Work function and density of states near the Fermi level for a set of films with (11-20) faces

The work function and density of states near the Fermi level of 9 films with (11-20) faces were calculated with the unnamed plane-wave code at the r2SCAN+rVV10 level and are collected in the table.

| crystal | crystal structure | film | work function (eV) | DOS within 0.2 eV of the Fermi level (states/eV per atom) |
|---|---|---|---|---|
| LiOsO3(11-20) | R-3c | 5.1 Å | 5.12 | 0.59 |
| Ti3Al2Mo(11-20) | P-3m1 | 8.9 Å | 4.68 | 0.90 |
| Ta2BP(11-20) | R-3m | 8.3 Å | 4.46 | 0.50 |
| Ti2CoNi2Si4(11-20) | P3m1 | 3.8 Å | 4.38 | 0.69 |
| NbN(11-20) | WC type | 14.6 Å | 4.24 | 0.33 |
| ThAl2(11-20) | P6/mmm | 6.6 Å | 4.17 | 0.92 |
| TaWC(11-20) | P3m1 | 9.2 Å | 4.07 | 0.59 |
| WMoN2(11-20) | P3m1 | 4.4 Å | 3.65 | 0.38 |
| LaI(11-20) | NiAs type | 6.0 Å | 2.47 | 1.05 |

The work function ranges from 2.47 eV for LaI(11-20) to 5.12 eV for LiOsO3(11-20). The values give no clear sign that work function and density of states near the Fermi level are connected in this set. For NbN(11-20) and ThAl2(11-20) the work function is almost equal (4.24 eV, 4.17 eV), whereas the density of states near the Fermi level is 0.33 states/eV per atom for one and 0.92 states/eV per atom for the other.